**Refractive index, formation energy, birefringence and static permittivity across a set of crystals of space group R-3c that contain oxygen**

The table lists the refractive index, formation energy, birefringence and static permittivity of 12 crystals of space group R-3c that contain oxygen, all calculated with PBE in VASP 6.6.1.

| crystal | long-wavelength refractive index | formation energy (eV/atom) | birefringence, extraordinary less ordinary index | static relative permittivity |
|---|---|---|---|---|
| NaNO3 | 1.49 | -0.96 | -0.225 | 5.65 |
| MgCO3 | 1.66 | -2.07 | -0.194 | 7.03 |
| LiNO3 | 1.61 | -0.98 | -0.276 | 8.34 |
| CaCO3 | 1.65 | -2.31 | -0.188 | 8.51 |
| AlBO3 | 1.79 | -2.71 | -0.085 | 8.83 |
| CdCO3 | 1.82 | -1.38 | -0.254 | 10.18 |
| InBO3 | 1.92 | -2.05 | -0.140 | 10.21 |
| Al2O3 | 1.81 | -3.02 | -0.008 | 10.79 |
| GaBO3 | 1.93 | -2.11 | -0.117 | 11.14 |
| LuBO3 | 1.85 | -3.16 | -0.092 | 12.27 |
| Sc2O3 | 2.19 | -3.52 | -0.083 | 21.97 |
| LaGaO3 | 2.23 | -2.68 | -0.071 | 43.24 |

Among these crystals, NaNO3 has the highest formation energy, at -0.96 eV/atom, while Sc2O3 has the lowest, at -3.52 eV/atom. The birefringence and the formation energy tend to move in opposite directions: crystals with a higher birefringence mostly show a lower formation energy. The tendency does not hold for LaGaO3 and LuBO3. Of the two, LaGaO3 has the higher birefringence (-0.071 against -0.092), while its formation energy is higher: -2.68 eV/atom against -3.16 eV/atom. Down one group of the periodic table, the series AlBO3 -2.71 eV/atom, GaBO3 -2.11 eV/atom, InBO3 -2.05 eV/atom shows a formation energy that increases at each step.